I used UPET 0.3.1 with PET-MAD-S 1.6 to calculate the maximum zone-centre phonon frequency without LO shift, elastic constant C13 and shear modulus of 15 crystals of four elements. The table collects the results.

| crystal | structure | max. phonon at Γ, no LO shift (cm⁻¹) | C13 (GPa) | shear modulus (GPa) |
|---|---|---|---|---|
| Al3In3Sb4P2 | P3m1 | 419.48 | 29.6 | 26 |
| AlGa5InSb7 | R3m | 317.05 | 24.4 | 27 |
| BaGaAgF6 | P312 | 529.95 | 42.4 | 10 |
| Ga2CuAsS2 | I-4m2 | 334.02 | 56.0 | 36 |
| Nb2Mo2As3C | P3m1 | 523.77 | 137.8 | 122 |
| Ca3Zr3In2N2 | P-4m2 | 514.13 | 52.3 | 59 |
| ZrHfSi2S8 | P422 | 494.23 | 61.9 | 49 |
| Sc2AlGaP4 | P4/mmm | 339.63 | 42.8 | 53 |
| CaTiMoO6 | P312 | 762.46 | 62.6 | 50 |
| K6NbAsSe8 | R3 | 324.84 | 11.3 | 6 |
| Cs2GeSnCl6 | P4/mmm | 235.77 | 11.7 | 13 |
| HfSi2Ge2C | P3m1 | 693.53 | 66.2 | 37 |
| TaNbMoP3 | P3m1 | 390.95 | 122.4 | 116 |
| Zn2HgTe2Se | P3m1 | 191.92 | 29.9 | 20 |
| Al3Ga2InSb6 | P31m | 314.11 | 23.1 | 27 |

Crystals with a higher shear modulus mostly have a higher elastic constant C13 as well. I note Ca3Zr3In2N2 and HfSi2Ge2C as one departure from the rule. The shear modulus of Ca3Zr3In2N2 (59 GPa) is higher than that of HfSi2Ge2C (37 GPa), and still its elastic constant C13, 52.3 GPa, is lower than 66.2 GPa. The elastic constant C13 ranges from 11.3 GPa for K6NbAsSe8 to 137.8 GPa for Nb2Mo2As3C. A mean elastic constant C13 of 107.6 GPa is found for the 3 crystals that contain molybdenum, against 37.6 GPa for the remaining ones.

Whether all of these crystals can actually be made is not settled by calculations like these, and some exist only on paper.